The effective hole mass and band gap of 13 crystals that contain gallium are given below. Each value is a calculated result. The calculations used mBJ in VASP 6.6.1. A separate relaxation with PBEsol gave the crystal structures.

```
crystal,structure,hole mass (mₑ),band gap (eV)
GaIn3Sb3As,Cm,0.1,0.38
Al10GaInN12,C2/m,0.8,4.65
ScAlGaN3,I4mm,0.4,1.79
Al2GaInSb2As2,Pm,0.2,0.76
Al5Ga2As7,C2,0.3,2.19
Al2GaInO6,P-3m1,1.7,4.68
AlGa2InSb4,Cm,0.1,0.59
Ga3In3Sb3As2P,Pm,0.1,0.30
AlGaB2As4,P-42m,0.2,1.25
Y2AlGaO6,P-6m2,1.5,5.00
NaGaH4,P4_2/nmc,1.3,6.04
Sc4Al3GaN8,Pm,0.4,1.65
Al2GaSb2P,P3m1,0.2,0.80
```

5 crystals contain antimony. Their mean effective hole mass is 0.1 mₑ. The mean for the others is 0.8 mₑ. The band gap mostly grows with the effective hole mass. A few crystals may break this pattern. Compare Al2GaInO6 with NaGaH4. The effective hole mass is larger for Al2GaInO6, at 1.7 mₑ against 1.3 mₑ. The band gap of Al2GaInO6, 4.68 eV, is nevertheless smaller than that of NaGaH4, 6.04 eV.